The table lists the maximum zone-centre phonon frequency without LO shift, density, minimum optical phonon frequency and band gap of 16 crystals that contain lithium, calculated with PBEsol in the unnamed plane-wave code.

| crystal | max. phonon at Γ, no LO shift (cm⁻¹) | density (g/cm³) | min. optical phonon at Γ (cm⁻¹) | band gap (eV) |
|---|---|---|---|---|
| Li2O (antifluorite) | 535.08 | 2.07 | 444 | 4.9 |
| LiAlO2 (P4_12_12) | 823.52 | 2.62 | 120 | 4.6 |
| Li2SiF6 (P321) | 782.70 | 2.91 | 88 | 8.3 |
| LiNbS3 (R3c) | 445.85 | 3.48 | 36 | 0.6 |
| Li2GeF6 (P321) | 623.13 | 3.51 | 75 | 6.3 |
| Li2SnF6 (P321) | 572.17 | 3.94 | 57 | 5.4 |
| Li9BiSb2 (Immm) | 398.71 | 4.07 | 43 | 0.6 |
| LiNbO3 (R3c) | 876.02 | 4.67 | 148 | 3.5 |
| LiIO3 (P6_3) | 777.36 | 4.68 | 108 | 3.4 |
| Li2PbF6 (P321) | 515.41 | 5.12 | 42 | 3.4 |
| Li2HfF6 (P-31m) | 580.11 | 5.14 | 153 | 7.6 |
| LiNbSe3 (R3c) | 322.13 | 5.21 | 33 | 0.5 |
| LiScRhSb (F-43m) | 378.51 | 7.14 | 161 | 0.9 |
| LiTaO3 (R3c) | 903.40 | 7.46 | 139 | 3.8 |
| LiYRhSb (F-43m) | 344.22 | 7.53 | 137 | 0.8 |
| LiLuRhSb (F-43m) | 352.73 | 9.91 | 146 | 0.7 |

Crystals with a higher maximum zone-centre phonon frequency without LO shift mostly have a larger band gap as well. LiNbO3 and Li2HfF6 run against this tendency: LiNbO3 has the higher maximum zone-centre phonon frequency without LO shift (876.02 cm⁻¹ against 580.11 cm⁻¹), yet its band gap is smaller, 3.5 eV against 7.6 eV.

For Li2SiF6, the maximum zone-centre phonon frequency without LO shift is 782.70 cm⁻¹ and the band gap 8.3 eV. For LiIO3, these are 777.36 cm⁻¹ and 3.4 eV, close in the first but not in the second. Down the group, the band gap falls without a break: LiNbO3 3.5 eV, LiNbS3 0.6 eV, LiNbSe3 0.5 eV.